Results for crystals that contain oxygen: band gap, maximum instantaneous d-shell moment and maximum lasting d-shell moment

For 8 crystals that contain oxygen, the band gap, maximum instantaneous d-shell moment and maximum lasting d-shell moment were calculated in w2dynamics at the PBEsol+DMFT level and are listed in the table. Before these calculations, all structures had been relaxed with HSE06. The DMFT results are for the paramagnetic state at 600 K. The column for mean atomic mass is taken from the formula of each crystal rather than calculated.

```
crystal            band gap (eV)  max. instantaneous moment of a d shell (μB)  mean atomic mass (u)  max. lasting moment of a d shell (μB)
MgMnW2O8 (P-1)               2.8                                         4.82                 47.91                                  4.802
MgMnW2O8 (P2)                2.5                                         4.82                 47.91                                  4.796
SrCrO2 (P4/mmm)              2.1                                         3.89                 42.90                                  3.818
Mg2NiO3 (Immm)               5.4                                         1.91                 25.88                                  1.882
Lu2NiO4 (I4/mmm)             1.4                                         1.86                 67.52                                  1.794
La2TiInO6 (R-3)              1.1                                         1.33                 53.65                                  0.919
MgZrTiO5 (Cmc2_1)            4.5                                         1.17                 30.42                                  0.023
SrNbNO2 (P4mm)               2.4                                         1.45                 45.31                                  0.000
```

Crystals with a larger maximum instantaneous d-shell moment mostly have a larger maximum lasting d-shell moment as well. Compare SrNbNO2 and La2TiInO6: the maximum instantaneous d-shell moment of SrNbNO2 is larger (1.45 μB against 1.33 μB), while its maximum lasting d-shell moment of 0.000 μB is smaller than the 0.919 μB of La2TiInO6.